## Calculated mean nearest-neighbour distance and density for crystals of space group Pm

Below you'll find the mean nearest-neighbour distance and density of 10 crystals of space group Pm. Everything was calculated in GPAW 26.7.0 at the PBE level. Just to be clear, the mean atomic mass comes from the formula, not from the calculations.

| crystal | mean nearest-neighbour distance (Å) | mean atomic mass (u) | density (g/cm³) |
|---|---|---|---|
| GeSn5N8 | 1.9962 | 56 | 5.71 |
| KCuTe2H2 | 2.0321 | 60 | 3.58 |
| Ni2PdPtSi4 | 2.3640 | 66 | 7.96 |
| GePb3C2 | 2.3907 | 120 | 8.53 |
| MgZn3TeSe2S | 2.4797 | 67 | 4.48 |
| In8Sb3P5 | 2.6278 | 90 | 5.02 |
| GeSnTe2 | 2.9010 | 112 | 5.95 |
| Ag2AuSn | 2.9646 | 133 | 11.33 |
| CsK3Cd2Hg2Sb4 | 3.1602 | 114 | 5.01 |
| Cs4SnPb3I12 | 3.3518 | 140 | 4.82 |

In most cases, a crystal with a larger mean nearest-neighbour distance also has a higher mean atomic mass. One exception is In8Sb3P5 against GePb3C2: In8Sb3P5 has the larger mean nearest-neighbour distance (2.6278 Å versus 2.3907 Å), but its mean atomic mass is lower, 90 u versus 120 u. Cs4SnPb3I12 has the largest mean nearest-neighbour distance here, 3.3518 Å. At the other end is GeSn5N8, with 1.9962 Å.